### Crystals that contain copper: calculated density and volume per atom

The density and volume per atom given below for 8 crystals that contain copper were obtained from PBEsol calculations performed with Quantum ESPRESSO 7.5. Unlike the other columns, the mean atomic mass is obtained from the formula alone and not from the calculations.

| crystal | structure | mean atomic mass (u) | density (g/cm³) | volume per atom (Å³) |
|---|---|---|---|---|
| Cu4SeSO2 | P2_1 | 50 | 5.875 | 14.033 |
| GaCdCuO3 | P3m1 | 49 | 7.408 | 10.971 |
| AlCu3 | Pmmm | 54 | 7.506 | 12.036 |
| Mn3CuN | P-4m2 | 48 | 7.624 | 10.558 |
| AlCu2Ag | Imm2 | 65 | 8.126 | 13.382 |
| CoCu3 | Cmme | 62 | 9.317 | 11.120 |
| TaAlCuAg | F-43m | 95 | 10.345 | 15.223 |
| CuRh2 | I4/mmm | 90 | 11.523 | 12.939 |

The mean atomic mass and the volume per atom are positively correlated in this set, in that a higher mean atomic mass usually goes together with a larger volume per atom. CoCu3 and Cu4SeSO2 depart from this trend: CoCu3 has the higher mean atomic mass (62 u against 50 u), yet its volume per atom is smaller (11.120 Å³ against 14.033 Å³). Averaged over the 3 crystals that contain aluminium, the volume per atom is 13.547 Å³. For the other crystals the average is 11.924 Å³.